**Density, mean nearest-neighbour distance and effective electron mass, crystals of space group P4mm**

For 9 crystals of space group P4mm, density, mean nearest-neighbour distance and effective electron mass as calculated with r2SCAN using VASP 6.6.1. Mean atomic mass comes from the formula alone.

```
crystal      mean atomic mass (u)  density (g/cm³)  mean nearest-neighbour distance (Å)  electron mass (mₑ)
WTeO6                        50.9             6.25                                 1.86                 0.3
Ba2TiSnO6                    53.7             6.53                                 2.15                 0.5
SrTiPb2O6                    64.6             7.58                                 2.10                 0.3
Sr2Cu2SeSF2                  56.4             5.35                                 2.45                 0.3
Rb2Cu2TeSe                   84.1             5.14                                 2.91                 0.2
CaTaNO2                      53.4             6.61                                 2.02                 0.6
SrHfS3                       72.5             4.89                                 2.58                 0.3
Ba3ZrTi2O9                   49.5             6.08                                 2.16                 0.7
Ba2HfTiO6                    59.7             7.23                                 2.15                 0.7
```

Mean nearest-neighbour distance is largest for Rb2Cu2TeSe (2.91 Å) and smallest for WTeO6 (1.86 Å). Crystals with a higher density mostly have a smaller mean nearest-neighbour distance. For Ba2HfTiO6 the density is higher than for WTeO6 (7.23 g/cm³, 6.25 g/cm³), but the mean nearest-neighbour distance is larger (2.15 Å, 1.86 Å).